### A survey of point defects in crystals that contain indium: computed maximum gap near the Fermi level, substitution energy and distance to the site's neighbours

The table below collects the maximum gap near the Fermi level, substitution energy and distance to the site's neighbours of 8 point defects in crystals that contain indium, all of which were calculated at the PBE level with VASP 6.6.1.

<table>
<tr><th>crystal</th><th>crystal structure</th><th>defect</th><th>max. gap near the Fermi level (eV)</th><th>substitution energy (eV)</th><th>mean distance to neighbours (Å)</th></tr>
<tr><td>In2CdO4</td><td>spinel</td><td>Zr-doped, cell of 28 atoms</td><td>1.011</td><td>-4.4</td><td>2.1382</td></tr>
<tr><td>InP</td><td>zinc blende</td><td>As-doped, cell of 32 atoms</td><td>0.374</td><td>0.0</td><td>2.6508</td></tr>
<tr><td>GaIn2P3</td><td>P3m1</td><td>Mg-doped, cell of 24 atoms</td><td>0.522</td><td>0.1</td><td>2.5134</td></tr>
<tr><td>InCuO2</td><td>R-3m</td><td>Pb-doped, cell of 28 atoms</td><td>0.669</td><td>0.6</td><td>2.3430</td></tr>
<tr><td>In2Ge2O7</td><td>C2/m</td><td>Pb-doped, cell of 33 atoms</td><td>1.224</td><td>1.8</td><td>2.4036</td></tr>
<tr><td>Al3InAs4</td><td>P-43m</td><td>Pb-doped, cell of 32 atoms</td><td>0.521</td><td>1.8</td><td>2.8070</td></tr>
<tr><td>GaInO3</td><td>P6_3/mmc</td><td>Zn-doped, cell of 30 atoms</td><td>1.180</td><td>2.7</td><td>2.0314</td></tr>
<tr><td>Ga5InN6</td><td>R3</td><td>C-doped, cell of 24 atoms</td><td>1.167</td><td>3.0</td><td>2.0202</td></tr>
</table>

The data suggest that the distance to the site's neighbours is generally smaller in crystals whose maximum gap near the Fermi level is larger. One pair that goes against it is Pb-doped In2Ge2O7 and Zr-doped In2CdO4. Although Pb-doped In2Ge2O7 has the larger maximum gap near the Fermi level, 1.224 eV compared with 1.011 eV, its distance to the site's neighbours of 2.4036 Å is larger than the 2.1382 Å of Zr-doped In2CdO4. Averaged over the 3 crystals that contain gallium, the distance to the site's neighbours is 2.1883 Å, while the other crystals average 2.4685 Å.